This log entry collects the elastic constant C33, longitudinal speed of sound and minimum optical phonon frequency of 17 crystals of space group P3m1, calculated at the MACE-MPA-0 level in MACE. For reference, the mean atomic mass is read off the formula rather than calculated.

```
crystal	C33 (GPa)	longitudinal speed of sound (km/s)	min. optical phonon at Γ (cm⁻¹)	mean atomic mass (u)
In6SbAs5	86.31	3.7	23.6	99
Zn2HgSeS2	110.62	3.8	32.8	79
InNi2AgSb	158.15	4.1	77.9	92
GaAlSb2	99.04	4.2	50.8	85
Zn6TeS5	120.90	4.7	31.2	57
SrMgCuP2	114.17	5.1	89.4	47
Co3Cu2Pd	304.87	5.4	65.0	68
AlNiCu	264.52	5.4	107.0	50
Si4GeSn	142.19	5.8	68.4	51
Al2Ni2Cu	261.71	5.9	130.0	47
AlWN2	310.29	6.1	147.0	60
Zr2NbSiC4	219.01	6.3	62.3	44
ZrHf2VN4	493.95	6.4	84.8	69
ZrMoCN	505.72	7.0	63.0	53
TaNbCrC3	497.50	7.4	97.6	60
ZrTaNb2N4	541.41	7.6	102.0	64
ZnSiN2	401.53	7.8	162.0	30
```

Crystals with a higher longitudinal speed of sound tend to have a higher elastic constant C33 as well, though not in every case. Not every pair follows the tendency. The longitudinal speed of sound of SrMgCuP2 is higher than that of InNi2AgSb (5.1 km/s versus 4.1 km/s), while its elastic constant C33 of 114.17 GPa is lower than the 158.15 GPa of InNi2AgSb. Of all entries, ZnSiN2 comes out with the highest longitudinal speed of sound (7.8 km/s) and In6SbAs5 with the lowest longitudinal speed of sound (3.7 km/s).